For 10 crystals that contain gallium, the volume per atom, band gap and maximum zone-centre phonon frequency without LO shift were calculated with PBE using the unnamed plane-wave code, and the results are given below.

| crystal | volume per atom (Å³) | band gap (eV) | max. phonon at Γ, no LO shift (cm⁻¹) |
|---|---|---|---|
| GaIn4Bi5 (I-4m2) | 38.88 | 0.0 | 162 |
| GaAlSb2 (Pmn2_1) | 30.06 | 0.5 | 313 |
| K2NaGaAs2 (Ibam) | 28.34 | 0.8 | 214 |
| GaInAs2 (P-4m2) | 26.57 | 0.0 | 229 |
| AlGaSbP (P3m1) | 25.08 | 0.2 | 364 |
| Ga4SbAsP2 (Pm) | 23.79 | 0.0 | 336 |
| GaBSb2 (P-4m2) | 23.71 | 0.0 | 490 |
| Ga5InN6 (P3m1) | 12.44 | 0.7 | 693 |
| LaGaO3 (R-3c) | 12.16 | 3.4 | 663 |
| GaN (wurtzite) | 11.76 | 1.7 | 656 |

Ga5InN6 had the highest maximum zone-centre phonon frequency without LO shift in the table (693 cm⁻¹), and GaIn4Bi5 had the lowest maximum zone-centre phonon frequency without LO shift (162 cm⁻¹). As a tendency, the maximum zone-centre phonon frequency without LO shift was lower for crystals with a larger volume per atom. Ga5InN6 was an exception when compared with GaN. Its volume per atom was larger, 12.44 Å³ against 11.76 Å³, and yet its maximum zone-centre phonon frequency without LO shift was higher, 693 cm⁻¹ against 656 cm⁻¹. The mean maximum zone-centre phonon frequency without LO shift was 260 cm⁻¹ for the 3 crystals that contain arsenic, and 477 cm⁻¹ for the rest.